The table lists the mean nearest-neighbour distance and density of 7 crystals with the spinel structure, calculated with SevenNet-l3i5 in SevenNet. The mean atomic masses were derived from the formulas alone.

```
crystal   mean nearest-neighbour distance (Å)  mean atomic mass (u)  density (g/cm³)
Al2CoO4                                1.9398                  25.3             4.29
Mn2NiS4                                2.2459                  42.4             4.38
Lu2MgS4                                2.5508                  71.8             5.01
Co2GeO4                                1.8948                  36.4             5.67
Mn2NiSe4                               2.3742                  69.2             6.04
Cd2SiO4                                1.8682                  45.3             6.14
Mn2NiTe4                               2.5381                  97.0             6.76
```

The mean atomic mass mostly rose with the mean nearest-neighbour distance across the table. An exception appeared between Al2CoO4 and Cd2SiO4. The mean nearest-neighbour distance was 1.9398 Å for Al2CoO4 and 1.8682 Å for Cd2SiO4, but the mean atomic mass was 25.3 u and 45.3 u, so the mean atomic mass of Al2CoO4 was lower. Down one group of the periodic table, the mean nearest-neighbour distance rose steadily: Mn2NiS4 2.2459 Å, Mn2NiSe4 2.3742 Å, Mn2NiTe4 2.5381 Å. Across the table, the mean nearest-neighbour distance ranged from 1.8682 Å for Cd2SiO4 to 2.5508 Å for Lu2MgS4.